### The band gap, mean nearest-neighbour distance and bulk modulus of crystals of four elements

The following table lists 8 crystals of four elements together with their band gap, mean nearest-neighbour distance and bulk modulus, values that were obtained from rVV10 calculations carried out in the unnamed plane-wave code.

| crystal | band gap (eV) | mean nearest-neighbour distance (Å) | bulk modulus (GPa) |
|---|---|---|---|
| TaW3Se2S6 (P3m1) | 0.000 | 2.478 | 57 |
| HfSnSeS3 (P3m1) | 0.519 | 2.618 | 37 |
| Ti4Te3Se3S2 (P3m1) | 0.000 | 2.605 | 37 |
| ScGeSb3S7 (P3m1) | 0.693 | 2.682 | 41 |
| AlGa2InO6 (Cm) | 1.879 | 1.905 | 80 |
| Hg3Bi2S2Cl8 (C2/m) | 2.722 | 2.633 | 31 |
| Sc5InSbN5 (P3m1) | 0.000 | 2.172 | 108 |
| Al4Si4TeS3 (Pm) | 1.270 | 2.384 | 38 |

Looking across the table, the bulk modulus is mostly lower where the mean nearest-neighbour distance is larger, even if this does not hold for every pair of crystals. ScGeSb3S7 runs against this tendency: its mean nearest-neighbour distance of 2.682 Å is larger than that of Ti4Te3Se3S2 (2.605 Å), yet its bulk modulus, 41 GPa, is higher than the 37 GPa found for Ti4Te3Se3S2.